**Densities of states near the Fermi level of crystals that contain silicon**

For 17 crystals that contain silicon I calculated the densities of states near the Fermi level with PBEsol, using GPAW 26.7.0. The results are in the table below. Structure relaxation was done earlier with PBE, and I kept those structures here. I took the mean atomic mass straight from the formula, not from the calculations.

\begin{tabular}{lrr}
\hline
crystal & mean atomic mass (u) & DOS within 0.2 eV of the Fermi level (states/eV per atom) \\
\hline
V3Si (Pm-3n) & 45.2 & 1.53 \\
FeSi (rock salt) & 42.0 & 1.47 \\
TiVSiGe (Pmm2) & 49.9 & 0.67 \\
Hf2TiMoSi4 (Pmmm) & 76.6 & 0.61 \\
NbCrSiC (P4/mmm) & 46.2 & 0.58 \\
TiPt3Si4 (Pm) & 93.2 & 0.57 \\
Co3PdSi4 (R3) & 49.4 & 0.44 \\
HfSi2Ge2C (P3m1) & 65.3 & 0.42 \\
Ni3PtSi2Pb2 (Pm) & 105.2 & 0.37 \\
Ni3PtSi4 (Pm) & 60.4 & 0.30 \\
SnGeSiC (Pmm2) & 57.9 & 0.29 \\
NiIrSiGe (P2\_1/m) & 87.9 & 0.29 \\
HfTiSi2 (Pmc2\_1) & 70.6 & 0.29 \\
TaSi2 (Fddd) & 79.0 & 0.29 \\
NiPtSiGe (Pmc2\_1) & 88.6 & 0.28 \\
PtSi (P2\_13) & 111.6 & 0.25 \\
PtSi (Pnma) & 111.6 & 0.25 \\
\hline
\end{tabular}

- Crystals with a higher mean atomic mass mostly have a lower density of states near the Fermi level, though not in every case.
- One case against the trend: for TiPt3Si4 the mean atomic mass is 93.2 u and the density of states near the Fermi level is 0.57 states/eV per atom, for SnGeSiC the mean atomic mass is 57.9 u and the density of states near the Fermi level is 0.29 states/eV per atom. The higher mean atomic mass here comes with the higher density of states near the Fermi level.
- I also found Ni3PtSi2Pb2 and HfTiSi2 going against it. With 105.2 u against 70.6 u, Ni3PtSi2Pb2 has a higher mean atomic mass than HfTiSi2, while its density of states near the Fermi level of 0.37 states/eV per atom is higher than that of HfTiSi2, which is 0.29 states/eV per atom.